## Calculated maximum shift of a host atom and outward shift of the neighbours for silicon vacancies

This report covers 19 silicon vacancies. Their maximum shift of a host atom and outward shift of the neighbours were obtained from PBE calculations carried out with GPAW.

| crystal | crystal structure | defect | max. shift of a host atom (Å) | mean outward shift of neighbours (Å) |
|---|---|---|---|---|
| HgSiSeC | – | Si vacancy, sheet, cell of 35 atoms | 0.875 | 0.875 |
| Si2Ge | Cm | Si vacancy (site 2 of 8), cell of 23 atoms | 0.872 | 0.219 |
| SiGe | Imm2 | Si vacancy (next to 2 Ge and 2 Si), −1% biaxial strain in the (001) plane, cell of 31 atoms | 0.843 | 0.196 |
| Si4Ge3C | Pm | Si vacancy (site 1 of 8), cell of 31 atoms | 0.556 | -0.195 |
| Si2C | Imm2 | Si vacancy (next to 2 C), cell of 29 atoms | 0.528 | 0.510 |
| Si3Ge | P3m1 | Si vacancy (site 8 of 9), cell of 35 atoms | 0.506 | -0.215 |
| Si4GeSn2C5 | P3m1 | Si vacancy (site 1 of 4), cell of 35 atoms | 0.390 | 0.084 |
| Si5Ge3C2 | C2 | Si vacancy (site 2 of 3), cell of 29 atoms | 0.365 | -0.248 |
| Si3Ge5 | P3m1 | Si vacancy (site 1 of 3), cell of 31 atoms | 0.359 | -0.055 |
| SiC | P6_3mc | Si vacancy (site 2 of 3), cell of 47 atoms | 0.307 | 0.260 |
| Si3Ge4Sn | P3m1 | Si vacancy (site 1 of 6), cell of 47 atoms | 0.307 | -0.261 |
| Si5SnC6 | R3 | Si vacancy (site 3 of 3), cell of 23 atoms | 0.241 | 0.238 |
| Si7Ge | R3m | Si vacancy (site 1 of 7), cell of 31 atoms | 0.240 | -0.114 |
| Si5GeN8 | I-4 | Si vacancy (site 2 of 2), cell of 27 atoms | 0.228 | 0.188 |
| ZrSiO4 | I4_1/a | Si vacancy, cell of 23 atoms | 0.226 | 0.217 |
| Si9Sn | Cm | Si vacancy (site 8 of 9), cell of 29 atoms | 0.194 | -0.127 |
| W4Si7Ge | Amm2 | Si vacancy (site 3 of 5), cell of 23 atoms | 0.153 | -0.034 |
| Ti4Si3Ge | Fmmm | Si vacancy (next to 4 Si and 8 Ti), cell of 31 atoms | 0.068 | -0.020 |
| CoSi2 | fluorite | Si vacancy, cell of 23 atoms | 0.014 | -0.014 |

For this set of crystals there is no obvious connection between the outward shift of the neighbours and the maximum shift of a host atom.